Each row of the table is one of 7 crystals with the fluorite structure. The columns give the density, Fermi velocity and lattice parameter a. All entries were obtained with SCAN in GPAW.

| crystal | density (g/cm³) | mean Fermi velocity (×10⁵ m/s) | a (Å) |
|---|---|---|---|
| TiH2 | 3.9 | 1.993 | 4.40 |
| NiSi2 | 4.9 | 6.647 | 5.38 |
| CoSi2 | 5.1 | 7.984 | 5.31 |
| RuSi2 | 5.9 | 5.972 | 5.62 |
| SiPb2 | 8.5 | 8.034 | 7.01 |
| CoMo2 | 9.1 | 3.286 | 5.69 |
| PtPb2 | 13.5 | 9.044 | 6.69 |

In most pairs of crystals, the one with the larger lattice parameter a also has the higher density. An exception appears with NiSi2 and CoSi2. With 5.38 Å, NiSi2 has the larger lattice parameter a, while CoSi2 has 5.31 Å. The density of NiSi2, 4.9 g/cm³, is lower than the 5.1 g/cm³ of CoSi2.